# The maximum atomic spin moments of crystals that contain arsenic

Calculations with PBE in VASP gave the maximum atomic spin moments of 11 crystals that contain arsenic. The table below shows the results. The mean atomic mass comes from the formula alone, not from the calculations.

```
crystal                 max. spin moment of an atom (μB)  mean atomic mass (u)
LiFeAs2O7 (C2)                                      4.01                  29.5
Mn5FeAs4 (Cmc2_1)                                   3.12                  63.0
LiCrAsCl (P3m1)                                     3.07                  42.3
Mn3Co3SbAsP (P-6)                                   3.01                  63.3
TiMnCuAs (I4_1/amd)                                 2.90                  60.3
CaFe6Ni3As5 (P6_3/mmc)                              2.02                  61.7
LiMnAs (P4/nmm)                                     1.79                  45.6
TaCo2As (I4_1/amd)                                  1.36                  93.4
Zr5Fe4As4 (R3m)                                     0.01                  75.3
Ni4GeAs8 (I4_1/a)                                   0.00                  69.8
SrNi3As (P4/nmm)                                    0.00                  67.7
```

The table shows a tendency. The higher the mean atomic mass, the smaller the maximum atomic spin moment, in most cases. Compare Mn5FeAs4 and LiMnAs. The mean atomic mass is 63.0 u for Mn5FeAs4 and 45.6 u for LiMnAs. The maximum atomic spin moment is 3.12 μB for Mn5FeAs4 and 1.79 μB for LiMnAs. So Mn5FeAs4 has the higher mean atomic mass but the larger maximum atomic spin moment. TaCo2As and SrNi3As likewise depart from the pattern. Although TaCo2As has a higher mean atomic mass (93.4 u versus 67.7 u), its maximum atomic spin moment is larger (1.36 μB versus 0.00 μB).